## Band gaps of crystals of space group P3m1 that contain carbon from calculation

We calculated the band gaps of 12 crystals of space group P3m1 that contain carbon with PBE, using the unnamed plane-wave code, and collect the results in the table below. The mean atomic mass listed in the table is not a calculated quantity but follows directly from the chemical formula.

| crystal | band gap (eV) | mean atomic mass (u) |
|---|---|---|
| SiC | 2.34 | 20.05 |
| SiGe3C4 | 2.23 | 36.75 |
| Si5GeC6 | 2.16 | 23.76 |
| SiGe5C6 | 2.14 | 38.61 |
| SiC2 | 1.46 | 17.37 |
| WSi2C3 | 0.77 | 46.01 |
| WC4 | 0.54 | 46.38 |
| Hf2C5 | 0.00 | 59.58 |
| Hf5C3 | 0.00 | 116.06 |
| Si5C19 | 0.00 | 15.36 |
| Si5C3 | 0.00 | 22.06 |
| Si4C3 | 0.00 | 21.20 |

The mean band gap is 2.18 eV among the 3 crystals that contain germanium and 0.57 eV among the remaining ones. Within this set, the mean atomic mass and the band gap show no clear relation to each other. Band gaps from PBE are generally smaller than measured gaps, and the values here should be read accordingly.